## Results for crystals of space group I-4: band gap, density and volume per atom

The table lists the band gap, density and volume per atom of 11 crystals of space group I-4, calculated with r2SCAN in VASP 6.6.1. Mean atomic masses are taken from the formulas, while all other values are calculated.

| crystal | band gap (eV) | density (g/cm³) | volume per atom (Å³) | mean atomic mass (u) |
|---|---|---|---|---|
| InAu2BSe4 | 0.0 | 7.51 | 23.1 | 104.43 |
| Sn9C | 0.0 | 5.91 | 30.3 | 108.04 |
| ZnBePb2As4 | 0.0 | 6.55 | 25.0 | 98.56 |
| Cd2SnPbP4 | 0.2 | 5.33 | 26.3 | 84.33 |
| MgIn2SnAs4 | 0.4 | 4.98 | 28.0 | 84.04 |
| Be2GeSnAs4 | 0.9 | 5.02 | 21.1 | 63.63 |
| Mg2GeSnP4 | 1.9 | 3.22 | 23.4 | 45.48 |
| SiGeS4 | 2.8 | 2.73 | 23.2 | 38.16 |
| AlGaCdS4 | 3.0 | 3.52 | 22.7 | 48.19 |
| BaSrHfSnO6 | 4.9 | 7.39 | 13.9 | 61.81 |
| Hf2SiGeO8 | 5.1 | 8.12 | 10.0 | 48.81 |

AlGaCdS4 and Hf2SiGeO8 have nearly the same mean atomic mass, 48.19 u and 48.81 u, but clearly different band gap: 3.0 eV against 5.1 eV. Where the mean atomic mass is higher, the band gap is usually smaller.

Compare BaSrHfSnO6 and Mg2GeSnP4: the mean atomic mass is 61.81 u for BaSrHfSnO6 and 45.48 u for Mg2GeSnP4, yet the band gap of BaSrHfSnO6, 4.9 eV, is larger than that of Mg2GeSnP4, 1.9 eV. Averaged over the 3 crystals that contain arsenic, the band gap is 0.4 eV, compared with 2.2 eV for the rest.